The following table gives the calculated density, band gap and lattice parameter a of 10 crystals of space group P-4m2 that contain selenium. The calculations were carried out with HSE06 in VASP.

| crystal | density (g/cm³) | band gap (eV) | a (Å) |
|---|---|---|---|
| HgPbSe2 | 6.8 | 0.767 | 4.5720 |
| GaAgSe2 | 5.6 | 0.937 | 3.9633 |
| Zn3HgSe4 | 6.0 | 1.467 | 4.0983 |
| AlAgSe2 | 4.9 | 1.829 | 3.9459 |
| Zn3CdSe4 | 5.3 | 2.019 | 4.0938 |
| Al3CuAs2Se2 | 4.2 | 2.080 | 3.9726 |
| MgCdSe2 | 4.4 | 2.453 | 4.2841 |
| MgZn3Se4 | 4.7 | 2.599 | 4.0658 |
| Be4Te3Se | 4.9 | 2.605 | 3.9010 |
| Mg2SeS | 2.7 | 3.837 | 4.1027 |

Of all entries, the lattice parameter a of HgPbSe2 is the largest, with 4.5720 Å. The lattice parameter a of Be4Te3Se is the smallest, with 3.9010 Å. The values of the band gap are scattered without apparent order when they are set against the lattice parameter a. For Zn3HgSe4 and Mg2SeS the lattice parameter a is practically the same, 4.0983 Å against 4.1027 Å. The band gap, however, is 1.467 eV in the one case and 3.837 eV in the other.